# Worked example: energy above the bulk, minimum direct gap and ionisation energy for sheets that contain selenium

Each row of the table is one of 11 sheets that contain selenium. The columns give energy above the bulk, minimum direct gap and ionisation energy, calculated with r2SCAN+D3(BJ) and the program GPAW.

```
crystal              form  energy above the bulk (J/m²)  minimum direct gap (eV)  ionisation energy (eV)
TeSeO6           2 layers                          0.28                      3.3                    9.55
Hf2Sn2Se5S3  single layer                          0.31                      1.6                    6.35
SnSe2        single layer                          0.29                      1.5                    6.33
HfSn2Se5S        2 layers                          0.30                      1.2                    6.27
In6Te2Se3S   single layer                          0.22                      2.0                    6.04
Bi2Se3           2 layers                          0.31                      0.8                    5.85
GaIn2Se3         2 layers                          0.26                      1.7                    5.84
PtSeS            4 layers                          0.49                      1.0                    5.78
InSe             4 layers                          0.43                      1.8                    5.66
Sb4Se3S3         2 layers                          0.45                      1.4                    5.45
AlSe             3 layers                          0.24                      2.7                    5.13
```

For PtSeS the energy above the bulk is 0.49 J/m², the highest value in the table. For In6Te2Se3S it is 0.22 J/m², the lowest value. A tendency appears when we sort by the energy above the bulk. As the energy above the bulk becomes higher, the minimum direct gap mostly becomes smaller. InSe and SnSe2 run against this tendency. Although InSe has the higher energy above the bulk (0.43 J/m², compared with 0.29 J/m² for SnSe2), its minimum direct gap of 1.8 eV is larger than the 1.5 eV of SnSe2.